This table covers 12 crystals of space group P6_3/mmc. For each, it gives the shear modulus, Poisson's ratio and elastic constant C13, calculated with PET-OMat-S in UPET 0.3.1.

```
crystal,shear modulus (GPa),Poisson's ratio,C13 (GPa)
Nb4GeC3,136.3,0.26,168
Nb2Al3Ni,107.5,0.21,92
Nb2MnCo3,99.7,0.28,122
Nb2Co3Ru,86.5,0.33,163
Si,63.4,0.22,37
Ni3Pd,60.0,0.35,126
Ti3TaC2,57.4,0.35,92
Fe3GeC2,37.6,0.40,126
MnPtGe,30.7,0.37,69
SrRhAs,25.6,0.33,34
InCo2,23.1,0.42,54
Ac3Ge,7.3,0.41,27
```

Crystals with a higher elastic constant C13 tend to have a higher shear modulus. An exception is Ni3Pd. Its elastic constant C13 of 126 GPa is higher than the 92 GPa of Nb2Al3Ni. Its shear modulus of 60.0 GPa is lower than the 107.5 GPa of Nb2Al3Ni. Fe3GeC2 and Si form another counterexample. The elastic constant C13 of Fe3GeC2 is higher (126 GPa against 37 GPa), while its shear modulus is lower (37.6 GPa against 63.4 GPa).